# Calculated density, static permittivity and electronic permittivity of crystals that contain bromine

For each of 10 crystals that contain bromine, density, static permittivity and electronic permittivity are given. These were obtained with PBEsol, run in the unnamed plane-wave code.

```
crystal        structure  density (g/cm³)  static relative permittivity  electronic relative permittivity
Th2BrN2Cl           P4mm            8.539                            22                              6.36
TlBr           rock salt            6.691                            19                              5.38
MgPb2Br6           P-31m            5.361                            16                              5.00
LaScBr4Cl2            Pm            4.098                            10                              4.25
Li6CdBr8           Fm-3m            4.056                            12                              3.73
Ba2IBrF2            P4mm            5.430                            10                              3.59
Ba4I2BrClF4         I4mm            5.221                             9                              3.47
Cs3Rb3I2BrCl3       Cmm2            4.177                             9                              3.12
CsRbBrCl            P4mm            4.108                             8                              2.99
Ca2BrF3              R3m            3.433                             8                              2.72
```

A tendency is seen: as the static permittivity rises, the density mostly rises with it. The trend is not followed by Li6CdBr8 and Ba4I2BrClF4. The static permittivity of Li6CdBr8 is higher (12, against 9 for Ba4I2BrClF4), while the density of Li6CdBr8, at 4.056 g/cm³, is lower than the 5.221 g/cm³ of Ba4I2BrClF4.

A further exception is found for LaScBr4Cl2 and Cs3Rb3I2BrCl3: LaScBr4Cl2 has the higher static permittivity (10 against 9), yet its density is lower than that of Cs3Rb3I2BrCl3 (4.098 g/cm³ against 4.177 g/cm³). The highest density is found for Th2BrN2Cl (8.539 g/cm³), the lowest for Ca2BrF3 (3.433 g/cm³).